### Project table of crystals of space group C2/m with formation energy and minimum direct gap

We ran r2SCAN+D3(BJ) calculations in GPAW on 8 crystals of space group C2/m and collected their formation energy and minimum direct gap in the table below.

| crystal | formation energy (eV/atom) | minimum direct gap (eV) |
|---|---|---|
| WMoTeSe3 | -0.57 | 1.23 |
| Sb6Te7Se2 | -0.15 | 0.34 |
| Zn3Bi2S2Cl8 | -1.10 | 3.18 |
| HfSn3S8 | -0.90 | 1.43 |
| Zr2TiSe6 | -1.48 | 0.43 |
| Sc6Te7Se2 | -1.52 | 1.55 |
| ZrHf3Se8 | -1.57 | 0.93 |
| PtSnS4 | -0.57 | 1.52 |

We see no clear connection between the minimum direct gap and the formation energy in these crystals. The formation energy ranges from -1.57 eV/atom for ZrHf3Se8 up to -0.15 eV/atom for Sb6Te7Se2.